# Calculated refractive index, birefringence, effective electron mass and Poisson's ratio of crystals of four elements

Below are the refractive index, birefringence, effective electron mass and Poisson's ratio of 13 crystals of four elements. They come from LDA calculations in VASP 6.6.1.

```
crystal              long-wavelength refractive index  birefringence, extraordinary less ordinary index  electron mass (mₑ)  Poisson's ratio
MgZnSn2O6 (R3)                                  2.054                                            -0.078                0.25             0.32
AlGaIn2O6 (R3)                                  2.078                                            -0.068                0.24             0.32
Ca2ZrPbO6 (P4/mmm)                              2.188                                            -0.021                0.33             0.31
LuAl2GaO6 (R3)                                  1.970                                            -0.053                0.38             0.30
ScAlBi2O6 (R3)                                  2.513                                            -0.067                0.56             0.29
Sr2ZrPbO6 (P4/mmm)                              2.191                                            -0.023                0.32             0.28
Ba2ZrPbO6 (Fm-3m)                               2.256                                             0.000                0.38             0.27
SrHf2PbO6 (Fm-3m)                               2.361                                             0.000                0.36             0.27
BaSn2PbO6 (P4/mmm)                              2.304                                            -0.022                0.24             0.26
Sr2HfTiO6 (P4mm)                                2.239                                            -0.065                0.60             0.26
Li2ZrMoO6 (R-3)                                 2.521                                             0.067                0.63             0.26
Ba4Zr3HfO12 (Im-3m)                             2.210                                             0.000                0.46             0.25
CaMgFeH6 (F-43m)                                2.361                                             0.000                0.85             0.21
```

Crystals with a higher Poisson's ratio tend to have a lower birefringence. Compare Ca2ZrPbO6 with Sr2HfTiO6. The Poisson's ratio of Ca2ZrPbO6 is higher, at 0.31 against 0.26. But its birefringence is higher, at -0.021 against -0.065. For the 3 crystals that contain aluminium, the Poisson's ratio averages 0.30. The remaining crystals average 0.27.